The following table holds calculated values. It gives the mean nearest-neighbour distance and band gap for 8 films with (100) faces that contain oxygen. The calculations used PBE in the unnamed plane-wave code.

```json
[
  {"crystal": "LiSiNO(100)", "crystal structure": "Pca2_1", "film": "10.5 Å", "mean nearest-neighbour distance (Å)": 1.70, "band gap (eV)": 3.55},
  {"crystal": "SnSiO4(100)", "crystal structure": "P-42_1m", "film": "6.8 Å", "mean nearest-neighbour distance (Å)": 1.75, "band gap (eV)": 2.05},
  {"crystal": "SiGeO4(100)", "crystal structure": "Cmmm", "film": "9.2 Å", "mean nearest-neighbour distance (Å)": 1.78, "band gap (eV)": 2.35},
  {"crystal": "Al2O3(100)", "crystal structure": "Pbcn", "film": "14.2 Å", "mean nearest-neighbour distance (Å)": 1.85, "band gap (eV)": 4.03},
  {"crystal": "LiLaVO4(100)", "crystal structure": "P4/nmm", "film": "7.6 Å", "mean nearest-neighbour distance (Å)": 2.01, "band gap (eV)": 0.00},
  {"crystal": "Ir2SeO3(100)", "crystal structure": "–", "film": "9 Å, Se at the surface", "mean nearest-neighbour distance (Å)": 2.03, "band gap (eV)": 0.00},
  {"crystal": "Na3BiO4(100)", "crystal structure": "I-42m", "film": "10.5 Å", "mean nearest-neighbour distance (Å)": 2.11, "band gap (eV)": 0.83},
  {"crystal": "Sr8Pb4As6O3(100)", "crystal structure": "–", "film": "7 Å, Pb at the surface", "mean nearest-neighbour distance (Å)": 2.71, "band gap (eV)": 0.00}
]
```

No crystal in the table has a mean nearest-neighbour distance above that of Sr8Pb4As6O3(100), which is 2.71 Å. None has a mean nearest-neighbour distance below that of LiSiNO(100), which is 1.70 Å. The table shows a tendency. The mean nearest-neighbour distance mostly falls as the band gap grows. Al2O3(100) and SnSiO4(100) go against this tendency. The band gap of Al2O3(100) is larger, at 4.03 eV against 2.05 eV. Yet its mean nearest-neighbour distance is larger, at 1.85 Å against 1.75 Å.